### Computed degree of spin polarisation near the Fermi level, density of states near the Fermi level and maximum atomic spin moment of selected crystals that contain nickel

This table collects calculated degree of spin polarisation near the Fermi level, density of states near the Fermi level and maximum atomic spin moment for 8 crystals that contain nickel. The calculations were carried out in SIESTA with LDA. The geometries come from an earlier relaxation with PBEsol. Unlike the other columns, the mean atomic mass comes straight from the formula rather than from the calculations.

| crystal | structure | mean atomic mass (u) | degree of spin polarisation (%) | DOS within 0.2 eV of the Fermi level (states/eV per atom) | max. spin moment of an atom (μB) |
|---|---|---|---|---|---|
| Fe4CoNi | Pm | 56.83 | 30.16 | 1.0 | 2.511 |
| Mn2Ni4PdPt | Pmm2 | 80.77 | 14.43 | 1.1 | 3.437 |
| VNiP | half-Heusler | 46.87 | 57.55 | 0.9 | 1.429 |
| MnFe3CoNi | Amm2 | 56.68 | 5.41 | 1.6 | 2.337 |
| NiPd | R-3m | 82.56 | 76.49 | 1.6 | 0.794 |
| MnNi2Si | Heusler | 50.10 | 30.47 | 0.7 | 3.163 |
| Ca2MnNiO6 | P4/mmm | 28.98 | 58.70 | 0.8 | 1.997 |
| NiAg | P4/mmm | 83.28 | 56.37 | 1.5 | 0.292 |

There is a general tendency for the degree of spin polarisation near the Fermi level to be lower where the maximum atomic spin moment is larger. MnNi2Si and MnFe3CoNi are a case where the tendency fails, since MnNi2Si has the larger maximum atomic spin moment (3.163 μB compared with 2.337 μB) but a degree of spin polarisation near the Fermi level that is higher (30.47 % compared with 5.41 %). Likewise, Ca2MnNiO6 has a larger maximum atomic spin moment than NiAg (1.997 μB and 0.292 μB respectively), but the degree of spin polarisation near the Fermi level of Ca2MnNiO6 is higher, with 58.70 % against 56.37 %. NiPd comes out with the highest degree of spin polarisation near the Fermi level in the table, 76.49 %, whilst MnFe3CoNi has the lowest degree of spin polarisation near the Fermi level, 5.41 %. For the 4 crystals that contain manganese, the average degree of spin polarisation near the Fermi level comes to 27.25 %, against 55.14 % for the remaining crystals.